# Sheets that contain iodine compared by band gap, electron affinity and ionisation energy

Calculations with LDA in VASP 6.6.1 give the band gap, electron affinity and ionisation energy of the 9 sheets that contain iodine collected in the table. Before these calculations, the structures were relaxed with PBE+D3(BJ).

| crystal | form | band gap (eV) | electron affinity (eV) | ionisation energy (eV) |
|---|---|---|---|---|
| LaYI2O2 | 2 layers | 3.418 | 3.1 | 6.5 |
| CuI | 2 layers | 1.697 | 3.3 | 5.0 |
| CaPb3I8 | 2 layers | 2.573 | 4.0 | 6.5 |
| BiI3 | 4 layers | 2.259 | 4.3 | 6.5 |
| CdGeI4 | 3 layers | 1.721 | 4.3 | 6.0 |
| Bi2PICl2 | 2 layers | 0.964 | 4.4 | 5.3 |
| AsI3 | 3 layers | 1.876 | 4.4 | 6.2 |
| Ga2Te2ICl | 4 layers | 1.371 | 4.4 | 5.8 |
| BiSbS2I2 | 2 layers | 1.511 | 4.9 | 6.4 |

As a rule, though not always, the crystals whose ionisation energy is higher are also those whose band gap is larger. Compare Ga2Te2ICl with CuI. The ionisation energy of Ga2Te2ICl is 5.8 eV, that of CuI 5.0 eV, and yet the band gap of Ga2Te2ICl (1.371 eV) is smaller than that of CuI (1.697 eV).

Another counter-example is provided by BiSbS2I2 and CdGeI4. Of the two, BiSbS2I2 has the higher ionisation energy (6.4 eV against 6.0 eV), but its band gap (1.511 eV) is smaller than that of CdGeI4 (1.721 eV). Of all the crystals listed, LaYI2O2 has the largest band gap (3.418 eV) and Bi2PICl2 the smallest (0.964 eV).